### The maximum shift of a host atom, gap between filled and empty levels and outward shift of the neighbours of tellurium vacancies in crystals that contain tellurium

The table below lists the maximum shift of a host atom, gap between filled and empty levels and outward shift of the neighbours of 9 tellurium vacancies in crystals that contain tellurium, all calculated with PBE+D3(BJ) in VASP.

| crystal | crystal structure | defect | max. shift of a host atom (Å) | gap between filled and empty levels (eV) | mean outward shift of neighbours (Å) |
|---|---|---|---|---|---|
| BiTe | P-3m1 | Te vacancy (site 2 of 3), cell of 35 atoms | 0.3 | 0.129 | -0.26 |
| MoTeS | P-3m1 | Te vacancy (site 1 of 2), cell of 35 atoms | 0.1 | 0.000 | -0.08 |
| BiSbTe2 | P3m1 | Te vacancy (site 1 of 6), cell of 35 atoms | 0.1 | 0.048 | -0.13 |
| WTeS | P-6m2 | Te vacancy, cell of 23 atoms | 0.2 | 0.000 | -0.15 |
| Te | P3_221 | Te vacancy, cell of 26 atoms | 0.2 | 0.000 | -0.22 |
| WMoTeS3 | P3m1 | Te vacancy, cell of 23 atoms | 0.1 | 0.097 | -0.07 |
| Mo2TeSe2S | P2_1/m | Te vacancy, cell of 23 atoms | 0.1 | 0.182 | -0.08 |
| Sb2As2Te3Se3 | Cm | Te vacancy (site 2 of 3), cell of 29 atoms | 0.3 | 0.273 | -0.21 |
| Sb2Te3 | Pnma | Te vacancy (site 3 of 3), cell of 39 atoms | 0.2 | 0.109 | -0.10 |

Crystals with a larger maximum shift of a host atom tend to have a smaller outward shift of the neighbours, though the rule is not without exceptions. Exceptions exist, and the Te vacancy in Sb2As2Te3Se3 and the Te vacancy in Te provide one. Although the Te vacancy in Sb2As2Te3Se3 has the larger maximum shift of a host atom of the two, 0.3 Å against 0.2 Å, its outward shift of the neighbours of -0.21 Å is larger than that of the Te vacancy in Te, -0.22 Å. The largest outward shift of the neighbours in the table belongs to the Te vacancy in WMoTeS3 (-0.07 Å), the smallest to the Te vacancy in BiTe (-0.26 Å).